We calculated the distance to the site's neighbours and density of states near the Fermi level for 10 point defects in crystals that contain copper using PBEsol in the unnamed code, and the results are gathered in the table.

| crystal | crystal structure | defect | mean distance to neighbours (Å) | DOS within 0.4 eV of the Fermi level (states/eV per atom) |
|---|---|---|---|---|
| Ni2Cu2N | P4/mmm | 25% Al | 1.9444 | 0.487 |
| Mg6CuSb | Amm2 | 8.33% In | 3.1013 | 0.352 |
| ZnCuS2 | P3m1 | 12.5% P, +2% biaxial strain in the (0001) plane | 2.3131 | 0.603 |
| Cu | fcc | 1.85% Be | 2.4843 | 0.297 |
| Ni2Cu3 | R-3m | 25% Pt | 2.6177 | 0.794 |
| Sr2Cu3O5 | Cmmm | S-doped, cell of 40 atoms | 2.0850 | 0.282 |
| Cu5AgSn2 | Pmm2 | Li-doped, cell of 32 atoms | 2.7912 | 0.262 |
| Cu3Au | Cu3Au type | Pt-doped, cell of 32 atoms | 2.6021 | 0.279 |
| Al3Cu | C2/m | 2.08% Ga | 2.7856 | 0.331 |
| Al2Cu | I4/mcm | 6.25% Ta | 2.6393 | 0.364 |

Within this table, the density of states near the Fermi level and the distance to the site's neighbours look unrelated. The highest density of states near the Fermi level in the table belongs to Ni2Cu3 with 25% Pt, at 0.794 states/eV per atom. At the other end, Li-doped Cu5AgSn2 has the lowest density of states near the Fermi level, at 0.262 states/eV per atom.